Calculations with PET-OMAD-S in UPET gave the elastic constant C13 and Debye temperature of 10 crystals of space group I-4m2 shown in the table.

```
crystal,C13 (GPa),elastic Debye temperature (K)
ZnHg2Te3,38,150.0
MgHg2SeS2,49,179.2
ZnCd2Se3,48,206.4
Mg5Se4S,42,237.5
Be2HgTe2Se,45,237.9
Si2GeSn3,44,250.7
In3As2N,58,254.3
YGa2N3,122,339.6
Ga3As2N,67,359.5
Al3As2N,72,443.6
```

- Of all entries, YGa2N3 has the highest elastic constant C13, at 122 GPa, and ZnHg2Te3 the lowest, at 38 GPa.
- The data show a general tendency for elastic constant C13 to increase as Debye temperature increases.
- Si2GeSn3 departs from the tendency relative to MgHg2SeS2: Debye temperature 250.7 K against 179.2 K, elastic constant C13 44 GPa against 49 GPa. Its elastic constant C13 is thus lower although its Debye temperature is higher.